We calculated the substitution energy and distance to the site's neighbours of 9 arsenic-doped crystals with PET-OMat-S, using UPET 0.3.1, and collected the results in the table.

```
crystal,crystal structure,defect,substitution energy (eV),mean distance to neighbours (Å)
MoN,P6_3mc,"As-doped, cell of 48 atoms",4.265,2.2638
Si3Ge,P3m1,"As-doped, −1.5% biaxial strain in the (0001) plane, cell of 36 atoms",0.179,2.4306
Na2Te,Pnma,"As-doped, cell of 24 atoms",2.232,3.1250
Sc2TeSe2,–,"As-doped, sheet, cell of 35 atoms",0.699,2.8576
Si3Ge4Sn,Amm2,"As-doped, cell of 32 atoms",-0.055,2.5357
Au,fcc,"As-doped, cell of 27 atoms",0.639,2.9505
ZrHfN2,P4/mmm,"As-doped, cell of 32 atoms",4.827,2.4981
SiGe,P3m1,"As-doped, cell of 36 atoms",0.288,2.4831
NbAl3,I4/mmm,"As-doped, cell of 36 atoms",0.956,2.8428
```

Start with the extremes: the distance to the site's neighbours is largest for As-doped Na2Te, at 3.1250 Å, and smallest for As-doped MoN, at 2.2638 Å. Compare the substitution energy and distance to the site's neighbours columns: no clear pattern links them. The 3 crystals that contain germanium have a mean distance to the site's neighbours of 2.4831 Å, the others one of 2.7563 Å.

The defect energies are for neutral defects, with atoms exchanged with the pure elements.